### Computed change in volume per atom and distance to the site's neighbours of point defects in crystals that contain barium

Below are the change in volume per atom and distance to the site's neighbours of 13 point defects in crystals that contain barium, all calculated with r2SCAN in VASP 6.6.1.

| crystal | crystal structure | defect | change in volume (%) | mean distance to neighbours (Å) |
|---|---|---|---|---|
| BaSn5 | P6/mmm | 25% Sr | -1.090 | 3.7005 |
| BaPt | NiAs type | 6.25% Al | 1.564 | 2.5092 |
| BaAgAs | P6_3/mmc | Si-doped, cell of 24 atoms | 0.371 | 2.5429 |
| Ba3Al2Si2 | Immm | 25% Ge | 0.407 | 2.5896 |
| BaS | rock salt | 6.25% La | -1.970 | 2.9987 |
| BaPt5 | P6/mmm | 6.67% Ag | 0.632 | 2.7593 |
| BaPtGe | P2_13 | 12.5% K | -0.217 | 3.8008 |
| Ba2ScNbO6 | Fm-3m | Hf-doped, cell of 40 atoms | 1.105 | 2.0686 |
| BaB6 | Pm-3m | La-doped, cell of 56 atoms | -1.244 | 3.1122 |
| BaRh2As2 | I4/mmm | Cs-doped, cell of 25 atoms | 1.858 | 3.7512 |
| Ba2HfTiO6 | Fm-3m | V-doped, cell of 40 atoms | -0.520 | 1.9717 |
| Ba2CuO3 | Immm | 16.7% N | 0.225 | 1.9770 |
| BaPd2 | cubic Laves | Au-doped, cell of 24 atoms | 0.819 | 2.8415 |

For these crystals, the distance to the site's neighbours does not follow the change in volume per atom in any obvious way. BaPtGe with 12.5% K has the largest distance to the site's neighbours in the table, at 3.8008 Å, and V-doped Ba2HfTiO6 the smallest, at 1.9717 Å.